### Computed band gap, ionisation energy and electron affinity for films that contain tin

The table below gives the band gap, ionisation energy and electron affinity of 19 films that contain tin. All values were obtained from SCAN calculations carried out in VASP 6.6.1. Structural relaxation had been performed separately, using PBEsol, before the properties were calculated.

\begin{tabular}{lrrrrr}
\hline
crystal & crystal structure & film & band gap (eV) & ionisation energy (eV) & electron affinity (eV) \\
\hline
MgSnO3(0001) & R-3 & 18.8 Å & 3.5 & 6.50 & 3.035 \\
GeSnN2(010) & Ima2 & 7.7 Å & 1.5 & 4.86 & 3.406 \\
Sn2Pb3Te3Se2(010) & Imm2 & 12.5 Å & 0.6 & 4.17 & 3.534 \\
SnSe(110) & rock salt & 4.2 Å & 1.4 & 4.99 & 3.568 \\
Sn2TeS(11-20) & R-3m & 4.3 Å & 1.3 & 4.95 & 3.616 \\
SnPbTeS(11-20) & R3m & 8.6 Å & 1.0 & 4.65 & 3.646 \\
SnPbTeSe(11-20) & R3m & 8.8 Å & 0.9 & 4.72 & 3.812 \\
GeSn2Te2Se(11-20) & P3m1 & 4.3 Å & 0.9 & 4.71 & 3.838 \\
Si3Sn(010) & Fmm2 & 19.2 Å, H-capped & 0.6 & 4.45 & 3.857 \\
SnTe(001) & rock salt & 9.4 Å & 0.2 & 4.04 & 3.881 \\
SnS(010) & Pnma & 8.1 Å & 1.3 & 5.31 & 3.999 \\
SrSnS2(110) & – & 8 Å, Sn at the surface & 1.2 & 5.40 & 4.174 \\
CdGeSnO4(010) & – & 10 Å, Ge at the surface & 1.8 & 6.32 & 4.478 \\
Cd2SnO4(010) & – & 10 Å, Cd at the surface & 1.1 & 6.16 & 5.099 \\
PtSnS4(110) & Imma & 10.2 Å & 0.8 & 6.06 & 5.242 \\
Sn3Se2O4(001) & – & 8 Å, Se at the surface & 0.9 & 6.19 & 5.289 \\
SnO2(0001) & P3\_221 & 8.3 Å & 2.2 & 7.73 & 5.566 \\
SiGeSn2O8(100) & Cmm2 & 9.6 Å & 1.3 & 7.33 & 6.061 \\
GeSnO4(010) & P2\_1/c & 9.3 Å & 2.2 & 8.55 & 6.331 \\
\hline
\end{tabular}

Broadly speaking, the ionisation energy follows the band gap: where one is larger, the other is usually higher. The comparison of GeSnN2(010) with Sn3Se2O4(001) runs counter to this trend. Although GeSnN2(010) has the larger band gap of the two (1.5 eV against 0.9 eV), its ionisation energy is lower (4.86 eV against 6.19 eV). Crystals that contain oxygen, of which there are 7, show a mean band gap of 1.9 eV, against 1.0 eV for the rest of the table. MgSnO3(0001) shows the largest band gap (3.5 eV) and SnTe(001) the smallest (0.2 eV).